# Crystals that contain nitrogen: calculated formation energy, density and mean nearest-neighbour distance

Calculated with SevenNet-l3i5 in SevenNet, the formation energy, density and mean nearest-neighbour distance of 17 crystals that contain nitrogen are collected in the table below.

```
crystal	formation energy (eV/atom)	density (g/cm³)	mean nearest-neighbour distance (Å)
ScAlBN3 (P3m1)	-0.95	3.341	1.77
ScAlN2 (Cm)	-1.49	3.395	1.95
Al3In5P4N4 (Cm)	-0.22	4.670	2.13
YAlGaN3 (P2_1)	-1.13	4.789	1.97
Al2GaInN4 (Pm)	-0.78	5.036	1.94
ZnSnN2 (Ima2)	0.35	5.069	1.99
Sc2GaN3 (P-3m1)	-1.31	5.100	2.21
AlIn2BN4 (Pm)	-0.32	5.702	1.82
ZnGeN2 (R3m)	-0.06	5.783	1.89
Ti3InN (Pm-3m)	-0.91	6.096	2.28
La3Ti2N3O4 (I-4m2)	-2.53	6.337	2.16
Zr3CrMo2N6 (P3m1)	-0.82	7.511	2.20
ZrMoN2 (P-6)	-0.83	7.527	2.15
Zr2MoN3 (P-3m1)	-1.14	7.638	2.25
HfV3N4 (Pm-3m)	-1.15	8.315	2.13
Zr2Hf3C4N (R3m)	-1.14	10.229	2.30
Hf3CrN4 (Pm-3m)	-1.44	11.967	2.23
```

Density ranges from 3.341 g/cm³ for ScAlBN3 up to 11.967 g/cm³ for Hf3CrN4. As a general tendency, a higher density goes with a larger mean nearest-neighbour distance in this table. One exception: ZnGeN2 has the higher density (5.783 g/cm³ against 4.670 g/cm³ for Al3In5P4N4), yet its mean nearest-neighbour distance (1.89 Å) is smaller than that of Al3In5P4N4 (2.13 Å).